# Notes on point defects in crystals that contain aluminium: density of states near the Fermi level and change in volume per atom

This table lists the density of states near the Fermi level and change in volume per atom of 10 point defects in crystals that contain aluminium. All values were calculated with SCAN in GPAW.

\begin{tabular}{lrrrr}
\hline
crystal & crystal structure & defect & DOS within 0.4 eV of the Fermi level (states/eV per atom) & change in volume (\%) \\
\hline
ZnAl2 & P-3m1 & 25\% Ga, −3\% biaxial strain in the (0001) plane & 0.323 & 0.9 \\
ScAl3 & P4/mmm & 16.7\% Ge, −1.5\% biaxial strain in the (001) plane & 0.403 & 1.4 \\
Al7Cu2Ru5 & P4/mmm & 14.3\% Ge & 0.381 & 0.6 \\
Al3Co2 & C2/m & 25\% Fe & 0.506 & -0.1 \\
AlIr & CsCl type & 12.5\% Pb & 0.548 & 5.5 \\
Al5Cu3 & Pmm2 & 20\% Ga & 0.308 & 0.7 \\
AlNi & CsCl type & 25\% Ga & 0.444 & 0.3 \\
AlInPt & I-4m2 & 25\% Ag, +3.6\% biaxial strain in the (001) plane & 0.350 & 1.2 \\
Ti2AlC & P6\_3/mmc & 25\% Zn & 0.437 & -0.5 \\
ZrAl3 & I4/mmm & 25\% Ta & 0.262 & -2.7 \\
\hline
\end{tabular}

There is no clear link between the change in volume per atom and the density of states near the Fermi level here. Of all crystals here, AlIr with 12.5% Pb has the largest change in volume per atom: 5.5 %. ZrAl3 with 25% Ta has the smallest change in volume per atom: −2.7 %.